We calculate the elastic constant C12 and elastic constant C11 of 9 crystals that contain silicon with PET-MAD-S 1.6 in UPET 0.3.1 and collect the values in the table below. The mean atomic mass does not come from the calculations. It follows from the formula.

```
crystal       structure  C12 (GPa)  C11 (GPa)  mean atomic mass (u)
Si3N4            P6_3/m      183.1      402.4                 20.04
Si3Ge             P-4m2       31.7      160.2                 39.22
Si3Ge              P3m1       53.4      160.8                 39.22
Y3SiF5            P-62m       59.6      121.7                 43.31
Si5Ge3PbC3         P3m1       45.1      136.7                 50.13
Si5Sn3              R3m       42.1      115.5                 62.07
NbSiGe2Sn2C2       P3m1       42.8      137.2                 65.96
NbW2Si5Ge          I4mm      105.0      322.1                 74.85
Ti2Pt2SiGe          R3m      122.9      269.6                 97.77
```

- The elastic constant C12 ranges from 31.7 GPa for Si3Ge (P-4m2) to 183.1 GPa for Si3N4.
- The table shows a tendency for the elastic constant C11 to increase with the elastic constant C12.
- Compare Y3SiF5 with Si3Ge (P-4m2): Y3SiF5 has the higher elastic constant C12 (59.6 GPa versus 31.7 GPa) but the lower elastic constant C11 (121.7 GPa versus 160.2 GPa).